## Computed volume per atom and density of crystals of four elements

The following table collects the calculated volume per atom and density of 11 crystals of four elements. The calculations were carried out in the unnamed code at the PBE level.

```
crystal     structure  volume per atom (Å³)  density (g/cm³)
MnH4Cl2O2        C2/m                  14.3              2.1
CaBe2AsP         C2/m                  16.9              3.2
Ca3NbAs2C       P-6m2                  23.1              3.9
NaFeAsO4         Pnma                  12.7              4.1
KScNb2O6       P4/mmm                  12.8              4.7
KTaAl2O6         P4mm                  11.8              5.2
MgZnSn4O10       Amm2                  13.5              5.5
YAl3In2N6        P3m1                  11.0              6.1
HfTi2Mo3N6       P3m1                  10.2              8.7
GaTlFe2Co4       R-3m                  12.8             10.1
ZrHf2Ta2N5       Imm2                  11.4             12.8
```

The density and the volume per atom tend to move in opposite directions across the table. The tendency does not hold for MgZnSn4O10 and NaFeAsO4. With a density of 5.5 g/cm³, MgZnSn4O10 exceeds NaFeAsO4 (4.1 g/cm³), but the volume per atom of MgZnSn4O10, 13.5 Å³, is larger than that of NaFeAsO4, 12.7 Å³. Density equals mean atomic mass over volume per atom. For MgZnSn4O10 the mean atomic mass is 45 u, for NaFeAsO4 it is 31 u, and the heavier atoms of MgZnSn4O10 more than compensate for its larger volume per atom. That is why MgZnSn4O10 is the denser crystal. Averaged over the 3 crystals that contain arsenic, the volume per atom is 17.6 Å³, compared with 12.2 Å³ for the others. It is common for PBE to overestimate volumes slightly, which leads to densities that are slightly too low.